### Table of films with (110) faces with density of states near the Fermi level and maximum atomic spin moment

The following table holds density of states near the Fermi level and maximum atomic spin moment of 9 films with (110) faces, as computed with PBEsol in VASP 6.6.1.

```
crystal,crystal structure,film,DOS within 0.2 eV of the Fermi level (states/eV per atom),max. spin moment of an atom (μB)
CoNiPtRu(110),P4mm,5.6 Å,1.5,1.4
TiAu(110),Pmma,4.9 Å,1.3,0.7
CoNiPd2(110),Pmm2,10.6 Å,1.2,2.0
Al5Co4Pt(110),P4/mmm,4.0 Å,1.1,1.0
Fe3Si(110),Fm-3m,7.9 Å,0.9,2.6
Zn4CoNiPt2(110),–,"9 Å, Co at the surface",0.7,1.2
MnNi2Ge(110),Heusler,6.1 Å,0.6,3.7
Mn2FeCuPd2Si2(110),–,"8 Å, Cu at the surface",0.5,3.9
MnAu4(110),I4/m,13.7 Å,0.4,4.0
```

The table shows the density of states near the Fermi level mostly running against the maximum atomic spin moment: larger maximum atomic spin moment, lower density of states near the Fermi level. Compare CoNiPtRu(110) with Al5Co4Pt(110): the maximum atomic spin moment of CoNiPtRu(110) is larger (1.4 μB against 1.0 μB), and still its density of states near the Fermi level is higher, at 1.5 states/eV per atom against 1.1 states/eV per atom. Averaged over the 3 crystals that contain manganese, the maximum atomic spin moment is 3.9 μB, against 1.5 μB for the rest. For the maximum atomic spin moment, MnAu4(110) leads the table with 4.0 μB, and TiAu(110) comes last with 0.7 μB.